# Mean nearest-neighbour distance and density of crystals of four elements

The table below lists the mean nearest-neighbour distance and density of 14 crystals of four elements, as calculated with MACE-MPA-0 in MACE. While the other quantities are calculated, the mean atomic mass is fixed by the chemical formula.

| crystal | structure | mean nearest-neighbour distance (Å) | mean atomic mass (u) | density (g/cm³) |
|---|---|---|---|---|
| Na2IBrO6 | Cm | 1.854 | 34.88 | 2.6 |
| CaLiAlF6 | P-31c | 1.910 | 20.89 | 2.9 |
| Be2SiSnP4 | I-4 | 2.234 | 36.09 | 3.3 |
| MgCdSeS | R3m | 2.563 | 61.94 | 3.9 |
| Ba3Sn2B6O16 | P-1 | 1.627 | 35.94 | 4.6 |
| YScGa2N4 | P-42m | 2.062 | 41.17 | 4.8 |
| HfTi2GeO8 | Pmm2 | 1.953 | 39.57 | 5.4 |
| Li2NbBiO6 | R-3 | 2.019 | 41.18 | 5.7 |
| ZrTiSiGe | Pmmm | 2.696 | 59.95 | 5.8 |
| Al6CoCu4Ru | P2/m | 2.491 | 48.01 | 5.8 |
| ZnSnBiP | Pmm2 | 2.543 | 106.01 | 6.1 |
| TiTaAl3Co | Amm2 | 2.684 | 61.45 | 6.8 |
| MnCoRhGe | F-43m | 2.572 | 72.35 | 9.2 |
| CoNiIrMo | Pmmm | 2.611 | 101.45 | 13.1 |

The mean nearest-neighbour distance and the mean atomic mass tend to increase together: where the mean nearest-neighbour distance is larger, the mean atomic mass is mostly higher too. An exception is ZrTiSiGe compared with ZnSnBiP: its mean nearest-neighbour distance is larger, 2.696 Å against 2.543 Å, yet its mean atomic mass, 59.95 u, is lower than the 106.01 u of ZnSnBiP. With 2.696 Å, ZrTiSiGe shows the largest mean nearest-neighbour distance of the set, while Ba3Sn2B6O16, with 1.627 Å, shows the smallest. With almost equal mean nearest-neighbour distance, namely 2.563 Å for MgCdSeS and 2.543 Å for ZnSnBiP, the two crystals nevertheless show a clear difference in mean atomic mass: 61.94 u and 106.01 u.